Net spin moment per atom, lattice parameter a and density of crystals of space group Im-3m that contain iron

All values below are calculated results, not measurements: net spin moment per atom, lattice parameter a and density of 7 crystals of space group Im-3m that contain iron, obtained with PBEsol using GPAW.

```
crystal    net moment per atom (μB)  a (Å)  density (g/cm³)
Mn3FeIr12                      0.50   7.54           19.553
Fe5Co3                         2.28   5.63            8.495
Fe7W                           1.73   5.70           10.301
FeMo7                          0.24   6.19           10.176
Fe7Co                          2.21   5.61            8.457
Ti3Fe5                         0.53   5.78            7.288
Fe7Ru                          2.10   5.69            8.854
```

Sorting by lattice parameter a roughly reverses the order by net spin moment per atom, with a larger lattice parameter a usually meaning a smaller net spin moment per atom. Mn3FeIr12 goes against this: its lattice parameter a is larger than that of FeMo7 (7.54 Å against 6.19 Å), yet its net spin moment per atom is larger (0.50 μB against 0.24 μB). The largest lattice parameter a in the table belongs to Mn3FeIr12 (7.54 Å), the smallest to Fe7Co (5.61 Å).